### The volume per atom, density and shear modulus of some crystals that contain copper

The table lists the volume per atom, density and shear modulus of 19 crystals that contain copper. All values were calculated with PBE in the unnamed code.

| crystal | volume per atom (Å³) | density (g/cm³) | shear modulus (GPa) |
|---|---|---|---|
| NaCuCl2 (P3m1) | 24.32 | 2.69 | 3 |
| Na2LiCu3Cl6 (P31m) | 22.91 | 2.76 | 6 |
| RbKCu2O3 (R-3m) | 25.44 | 2.79 | 6 |
| Na6CuAuO4 (Cmmm) | 17.99 | 3.56 | 15 |
| LiCuS (P-42m) | 14.57 | 3.89 | 34 |
| NaCuO2 (C2/m) | 12.20 | 4.03 | 30 |
| Mg3CuO4 (P2/m) | 9.62 | 4.32 | 77 |
| LiCuO2 (C2/m) | 9.82 | 4.33 | 39 |
| Li2CuMo2O8 (P-1) | 11.44 | 4.44 | 35 |
| CuInS2 (Pmn2_1) | 22.00 | 4.58 | 23 |
| AlCuO2 (P6_3/mmc) | 10.25 | 4.96 | 80 |
| ScCu (CsCl type) | 17.29 | 5.21 | 40 |
| Cu2S (Cmcm) | 16.86 | 5.23 | 20 |
| Li2CuWMoO8 (P1) | 11.29 | 5.49 | 43 |
| HfTiAlCuO6 (R3) | 10.57 | 6.48 | 63 |
| CuAg3O2 (R-3m) | 17.21 | 6.74 | 3 |
| CuSn4 (Ccce) | 24.70 | 7.24 | 15 |
| CuAuSn2 (P-6m2) | 21.51 | 9.61 | 27 |
| Cu6PdPt (Fm-3m) | 12.91 | 10.98 | 51 |

Crystals with a larger volume per atom mostly have a lower shear modulus. This is a trend, not a strict rule. The trend does not hold for CuInS2 and CuAg3O2. CuInS2 has a volume per atom of 22.00 Å³ and CuAg3O2 one of 17.21 Å³. Still, the shear modulus of CuInS2 is higher: 23 GPa against 3 GPa. The 4 crystals that contain sodium have a mean shear modulus of 14 GPa. For the rest, the mean is 37 GPa.